**Calculated defect formation energy and maximum atomic spin moment of point defects in crystals that contain aluminium**

Listed below are the calculated defect formation energy and maximum atomic spin moment of 10 point defects in crystals that contain aluminium. The calculations were done with PBE in CP2K 2026.2.

| crystal | crystal structure | defect | defect formation energy (eV) | max. spin moment of an atom (μB) |
|---|---|---|---|---|
| Al2AsP | P-4m2 | P vacancy, cell of 31 atoms | 4.386 | 0.2 |
| Al3B3AsP5 | Pmm2 | P vacancy (site 2 of 3), cell of 23 atoms | 3.062 | 0.4 |
| Al2InAs2P | Imm2 | Al-on-As antisite (next to 4 Al), cell of 30 atoms | 3.679 | 0.7 |
| GaAlN2 | Pmc2_1 | Ga vacancy, cell of 31 atoms | 6.913 | 0.7 |
| Al2SbAs | Cm | Sb vacancy (site 1 of 2), cell of 31 atoms | 3.265 | 0.5 |
| Al3As2P | Cm | P interstitial, cell of 37 atoms | 2.942 | 0.3 |
| Al4SbAs2P | Pm | As vacancy (site 1 of 2), cell of 31 atoms | 3.700 | 0.3 |
| AlGa3Sb2As2 | R3m | As-on-Ga antisite (next to 3 As and 1 Sb), cell of 32 atoms | 1.439 | 0.0 |
| Al3Ga2InN6 | Cm | Ga vacancy (site 2 of 2), cell of 35 atoms | 6.798 | 0.7 |
| AlGaInAs3 | P3m1 | As-on-Ga antisite, cell of 24 atoms | 1.708 | 0.0 |

The highest defect formation energy in the table belongs to the Ga vacancy in GaAlN2, with 6.913 eV, and the lowest defect formation energy to the As-on-Ga antisite in AlGa3Sb2As2, with 1.439 eV. Looking down the table, one sees that the maximum atomic spin moment mostly follows the defect formation energy: crystals with a higher defect formation energy usually have a larger maximum atomic spin moment. The trend does not hold for the P vacancy in Al2AsP and the P vacancy in Al3B3AsP5. Although the P vacancy in Al2AsP has the higher defect formation energy of the two (4.386 eV against 3.062 eV), its maximum atomic spin moment is smaller than that of the P vacancy in Al3B3AsP5 (0.2 μB against 0.4 μB). The defect formation energy hardly distinguishes the Al-on-As antisite in Al2InAs2P (3.679 eV) from the As vacancy in Al4SbAs2P (3.700 eV), but the maximum atomic spin moment does: 0.7 μB against 0.3 μB. All defects are treated as neutral. Their energies are given for atoms exchanged with the pure elements.